For 13 crystals that contain gallium, the volume per atom and formation energy were calculated with MACE-MPA-0 using MACE 0.3.16. The values are given below. The column with the mean atomic mass is derived from the formula, not from the calculated results.

\begin{tabular}{lrrr}
\hline
crystal & mean atomic mass (u) & volume per atom (Å³) & formation energy (eV/atom) \\
\hline
YAl2GaO6 (Cm) & 30.9 & 11.615 & -2.91 \\
Li2GaInO4 (C2/m) & 32.8 & 10.316 & -1.95 \\
NaGaSi (P4/nmm) & 40.3 & 20.922 & -0.04 \\
YGa2InO6 (P-3m1) & 43.9 & 12.387 & -2.36 \\
Ga3InN4 (P-6m2) & 47.5 & 12.473 & -0.10 \\
MnGaCo2 (Heusler) & 60.6 & 11.839 & -0.26 \\
VGa2 (P6\_422) & 63.5 & 15.043 & -0.13 \\
Ga3Fe (P4\_2/mnm) & 66.3 & 15.835 & -0.22 \\
Ga4SbAs3 (P-43m) & 78.2 & 25.148 & -0.28 \\
Ga3SbAs2 (P2/m) & 80.1 & 20.619 & -0.01 \\
GaInAs2 (Aem2) & 83.6 & 26.685 & -0.28 \\
AlGaIn2SbAs3 (R3m) & 84.1 & 28.251 & -0.24 \\
Ga3AuAs2Se2 (P-4m2) & 89.2 & 24.759 & -0.33 \\
\hline
\end{tabular}

Volume per atom and mean atomic mass follow each other loosely: the crystals with a larger volume per atom are mostly those with a higher mean atomic mass. An exception is found for NaGaSi and MnGaCo2: NaGaSi has the larger volume per atom of the two (20.922 Å³ against 11.839 Å³), yet its mean atomic mass is lower (40.3 u against 60.6 u). This is also observed for GaInAs2 and Ga3AuAs2Se2. Here, GaInAs2 is found to have the larger volume per atom of the two (26.685 Å³, against 24.759 Å³ for Ga3AuAs2Se2), but a mean atomic mass of 83.6 u, which is lower than the 89.2 u of Ga3AuAs2Se2.